For 9 crystals of space group I-4m2, the lattice parameter a and basal-plane product of resistivity and mean free path given below were calculated with r2SCAN, using the unnamed code.

| crystal | a (Å) | basal-plane product of resistivity and mean free path (×10⁻¹⁶ Ω m²) |
|---|---|---|
| SrCuAgGe2 | 4.3679 | 16.8 |
| BaMgSi3 | 4.4660 | 19.9 |
| InCuAg2 | 4.1247 | 8.7 |
| TiAl2Ir | 3.9038 | 24.1 |
| Zr2Mo2CN | 4.5001 | 11.8 |
| NbVC | 4.2711 | 10.0 |
| TiPtRuSi2 | 3.9235 | 15.8 |
| TiGa2Ag | 3.8648 | 12.3 |
| NbAl2Ru | 3.9664 | 26.4 |

Among the crystals listed, the basal-plane product of resistivity and mean free path gives no clear indication of the lattice parameter a. The basal-plane product of resistivity and mean free path is largest for NbAl2Ru, at 26.4 ×10⁻¹⁶ Ω m², and smallest for InCuAg2, at 8.7 ×10⁻¹⁶ Ω m². For the 3 crystals that contain silver, the basal-plane product of resistivity and mean free path averages 12.6 ×10⁻¹⁶ Ω m². The remaining crystals average 18.0 ×10⁻¹⁶ Ω m².